Selected crystals of three elements and their calculated net spin moment per atom and Fermi velocity

Listed below are 9 crystals of three elements together with their net spin moment per atom and Fermi velocity. These quantities were computed with PBE, and the calculations were run in the unnamed plane-wave code.

```
crystal	structure	net moment per atom (μB)	mean Fermi velocity (×10⁵ m/s)
ScTaCo2	P4/mmm	0.476	2.613
MnFe2Co	P2/m	2.006	2.279
NiPdRu	Fmm2	0.284	2.838
CoNiGe2	Pmm2	0.103	3.329
SmLuIn2	Heusler	1.499	1.321
FeCoNi	P3m1	1.614	2.453
NaFeO2	R-3m	1.238	1.130
VZn2Ge	P4/mmm	0.229	2.843
CoNiPt	P3m1	0.934	3.178
```

As a rule, though with some deviations, the crystals whose net spin moment per atom is larger are those whose Fermi velocity is lower. MnFe2Co and NaFeO2 do not follow the tendency. The net spin moment per atom is 2.006 μB for MnFe2Co and 1.238 μB for NaFeO2, so larger for MnFe2Co, while the Fermi velocity of MnFe2Co (2.279 ×10⁵ m/s) is higher than that of NaFeO2 (1.130 ×10⁵ m/s).